Calculations with r2SCAN+D3(BJ)-ATM in the unnamed code gave the mean nearest-neighbour distance, band gap and formation energy of 13 crystals that contain silicon. The table below shows the results. The mean atomic mass was not computed in the calculations. It is derived from the formula.

| crystal | structure | mean nearest-neighbour distance (Å) | band gap (eV) | formation energy (eV/atom) | mean atomic mass (u) |
|---|---|---|---|---|---|
| SiGe4Sn | P3m1 | 2.45 | 0.000 | 0.06 | 73 |
| TiWSi2Ge2 | F222 | 2.54 | 0.000 | -0.24 | 72 |
| ZrTi2VSi4 | Pmmm | 2.57 | 0.000 | -0.47 | 44 |
| HfTiSi3Ge | C2 | 2.59 | 0.000 | -0.48 | 64 |
| Pt8SiGe3 | P4/mmm | 2.49 | 0.000 | -0.52 | 151 |
| SiGeN2O | P2_1 | 1.69 | 4.511 | -1.27 | 29 |
| CdCu3SiSnO8 | R3m | 1.86 | 0.964 | -1.40 | 41 |
| TiSi2GeN4O2 | P1 | 1.70 | 3.229 | -1.57 | 26 |
| TiSiN2O | P2_1 | 1.71 | 2.891 | -1.90 | 24 |
| SnSiO4 | P-42_1m | 1.83 | 2.961 | -2.30 | 35 |
| Si4GeSnO12 | C2 | 1.64 | 4.480 | -2.56 | 28 |
| ZrSiO4 | P-42_1m | 1.83 | 3.248 | -3.14 | 31 |
| HfSiO4 | F-43m | 1.67 | 5.351 | -3.22 | 45 |

The table shows a tendency. The higher the formation energy, the smaller the band gap, in most cases. Compare SiGeN2O and SnSiO4. The formation energy is -1.27 eV/atom for SiGeN2O and -2.30 eV/atom for SnSiO4. The band gap is 4.511 eV for SiGeN2O and 2.961 eV for SnSiO4. So SiGeN2O has the higher formation energy but the larger band gap. The table holds 8 crystals that contain oxygen. The mean formation energy is -2.17 eV/atom for these and -0.33 eV/atom for the rest.